Computed defect formation energy and gap between filled and empty levels of point defects in crystals that contain sulfur

For 12 point defects in crystals that contain sulfur, the defect formation energy and gap between filled and empty levels were calculated with r2SCAN in the unnamed plane-wave code. The results are given below.

| crystal | crystal structure | defect | defect formation energy (eV) | gap between filled and empty levels (eV) |
|---|---|---|---|---|
| ZnS | wurtzite | S vacancy, cell of 35 atoms | 4.155 | 2.5 |
| Ge4Se7S | C2 | S-on-Se antisite (site 3 of 4), cell of 36 atoms | −0.142 | 2.1 |
| Zn2SeS | P3m1 | S vacancy (site 2 of 2), cell of 31 atoms | 4.135 | 2.0 |
| Hf3SnSe2S6 | – | S vacancy (next to 2 Hf and 1 Sn), sheet, cell of 35 atoms | 1.742 | 0.7 |
| CrCuS2 | R3m | S interstitial, cell of 29 atoms | 1.902 | 0.6 |
| MgS | P6_3mc | Mg interstitial, cell of 65 atoms | 7.110 | 0.4 |
| Mg2SnS3 | Immm | Sn vacancy, cell of 29 atoms | −0.307 | 0.3 |
| Ga2In2Te5S | Cm | Te vacancy (next to 2 In), cell of 29 atoms | 0.914 | 0.2 |
| MgZn5Te3S3 | Pm | Zn-on-Te antisite (site 1 of 3), cell of 24 atoms | 3.437 | 0.0 |
| Cd5Se4S | Imm2 | Li interstitial, cell of 31 atoms | −0.325 | 0.0 |
| Mg3Zn2S5 | I4/mmm | Mg vacancy (site 2 of 2), cell of 49 atoms | 5.426 | 0.0 |
| Pb4TeS3 | Amm2 | Pb vacancy (site 1 of 3), cell of 31 atoms | 2.421 | 0.0 |

The data give no clear connection between defect formation energy and gap between filled and empty levels. Crystals that contain tellurium, 3 in total, average 0.1 eV in gap between filled and empty levels, compared with 1.0 eV for the remaining ones.